Calculations with PBEsol in VASP supply the magnetocrystalline anisotropy energy, degree of spin polarisation near the Fermi level and orbital moment of the most magnetic element of 11 crystals of space group P6_3/mmc, and these values make up the table below.

```
crystal  magnetic anisotropy, positive for an easy axis (meV/atom)  degree of spin polarisation (%)  orbital moment of the most magnetic element (μB)
CrNiGe                                                        0.01                                2                                             −0.01
Mn3Al                                                        −0.16                               57                                              0.00
Mn3Ga                                                        −0.16                               63                                              0.00
MnGaNi                                                       −0.02                               31                                              0.01
MnNiSi                                                        0.00                                8                                              0.01
MnNiSn                                                        0.04                               35                                              0.01
MnNiGe                                                        0.02                               13                                              0.01
Mn3Ge                                                        −0.15                               51                                              0.01
Mn3Si                                                        −0.13                               44                                              0.01
MnRuGe                                                       −0.05                               10                                              0.02
MnCrGe                                                        0.01                                8                                              0.03
```

The highest degree of spin polarisation near the Fermi level in the table belongs to Mn3Ga (63 %), the lowest to CrNiGe (2 %). On the whole, crystals with a higher degree of spin polarisation near the Fermi level have a lower magnetocrystalline anisotropy energy. Consider, as a counterexample, MnNiSn and MnNiSi. The degree of spin polarisation near the Fermi level is 35 % for MnNiSn and 8 % for MnNiSi, whereas the magnetocrystalline anisotropy energy is 0.04 meV/atom and 0.00 meV/atom, so the magnetocrystalline anisotropy energy of MnNiSn is higher despite its higher degree of spin polarisation near the Fermi level.